# Computed density, volume per atom and formation energy of crystals that contain rhodium

In UPET, we ran PET-OMAD-S calculations on 11 crystals that contain rhodium. The table holds the resulting density, volume per atom and formation energy. Keep in mind that the mean atomic mass is given by the formula. It is not an output of the calculations.

```
crystal,structure,density (g/cm³),volume per atom (Å³),formation energy (eV/atom),mean atomic mass (u)
Al4CuRh,P4/mmm,4.68,16.219,-0.368,45.7
Al3Rh,Cu3Au type,5.36,14.227,-0.495,46.0
MgRh,CsCl type,7.22,14.627,-0.390,63.6
Rh3Se8,R-3,7.47,19.005,-0.437,85.5
NbRhGe,half-Heusler,8.66,17.161,-0.598,89.5
CuRh,P3m1,10.94,12.630,0.054,83.2
TiTaRh6,Fm-3m,12.60,13.944,-0.642,105.8
RhRu,C2,12.66,13.373,0.024,102.0
HgRhPb4,I422,12.77,24.534,0.012,188.7
Pt3Rh5,I4/mmm,16.29,14.013,-0.028,137.5
RhIr,Pmmm,17.79,13.770,-0.013,147.6
```

With 17.79 g/cm³, the density of RhIr is the highest in this table. The density of Al4CuRh, 4.68 g/cm³, is the lowest. Crystals with a higher mean atomic mass tend to have a higher density as well.

Rh3Se8 and CuRh go against this tendency. The mean atomic mass is 85.5 u for Rh3Se8 and 83.2 u for CuRh, so it is higher for Rh3Se8, but the density of Rh3Se8 is lower: 7.47 g/cm³ compared with 10.94 g/cm³. Because density equals the mean atomic mass divided by the volume per atom, Rh3Se8 can be less dense than CuRh despite its heavier atoms. Its volume per atom is 19.005 Å³, against 12.630 Å³ for CuRh.